Crystals of space group P-43m that contain silicon: minimum optical phonon frequency and lattice parameter a

The table below lists the minimum optical phonon frequency and lattice parameter a of 7 crystals of space group P-43m that contain silicon. All values were calculated with r2SCAN in the unnamed code.

| crystal | min. optical phonon at Γ (cm⁻¹) | a (Å) |
|---|---|---|
| Si3SnC4 | 228.02 | 4.5257 |
| Si4GeC3 | 216.39 | 4.6605 |
| Si7Ge | 128.64 | 5.4685 |
| Si5Ge3 | 108.76 | 5.5192 |
| Si3Sn5 | 56.52 | 6.1527 |
| Fe7RhRe4Si4 | 53.93 | 5.7937 |
| Ta3SiGe4 | -25.71 | 5.7795 |

When the crystals were compared, those with a larger lattice parameter a mostly had a lower minimum optical phonon frequency. This did not hold for Si3Sn5 and Ta3SiGe4. The lattice parameter a of Si3Sn5 was larger, 6.1527 Å against 5.7795 Å, yet its minimum optical phonon frequency was higher, 56.52 cm⁻¹ against -25.71 cm⁻¹. The minimum optical phonon frequency ranged from -25.71 cm⁻¹ for Ta3SiGe4 to 228.02 cm⁻¹ for Si3SnC4. A negative entry in the phonon table marked an imaginary frequency. We took this to mean that the structure was not stable as it was set up.